Below are the Poisson's ratio, formation energy and transverse speed of sound of 12 crystals that contain chlorine. None of these values is measured: each was calculated with PET-OMAD-S, using UPET 0.3.1.

```
crystal       structure  Poisson's ratio  formation energy (eV/atom)  transverse speed of sound (km/s)
Pb4CCl4          I4/mmm           0.4550                      -0.257                             0.772
Ag5IBrCl3          Imm2           0.4166                      -0.371                             1.170
Ca6Bi3Br2Cl        P31m           0.3815                      -1.336                             1.276
Cs3KI2Cl2        I4/mmm           0.3121                      -1.767                             1.296
Cs4GeSnICl11         Cm           0.2560                      -1.489                             1.301
Cs2BrCl            R-3m           0.2830                      -1.948                             1.301
CsSnI2Cl         P4/mmm           0.3018                      -1.207                             1.399
Cu4Br3Cl          P-43m           0.4077                      -0.331                             1.451
Mg2Cd2P2BrCl         C2           0.3305                      -0.680                             1.712
Mg4PCl5           P-62m           0.3571                      -1.482                             2.319
SrHCl          P6_3/mmc           0.1895                      -1.581                             3.003
Ca2PCl             R-3m           0.2462                      -1.713                             3.020
```

The formation energy and the Poisson's ratio broadly move together. A crystal with a higher formation energy will usually have a higher Poisson's ratio, though not always. Cs4GeSnICl11 and Cs3KI2Cl2 go against this tendency. The formation energy is higher for Cs4GeSnICl11 (-1.489 eV/atom) than for Cs3KI2Cl2 (-1.767 eV/atom), whereas the Poisson's ratio of Cs4GeSnICl11, 0.2560, is lower than that of Cs3KI2Cl2, 0.3121.

For the 4 crystals that contain caesium, the mean formation energy comes to -1.603 eV/atom. For all other crystals it is -0.969 eV/atom. The highest formation energy here is that of Pb4CCl4, -0.257 eV/atom, and the lowest is found for Cs2BrCl, -1.948 eV/atom.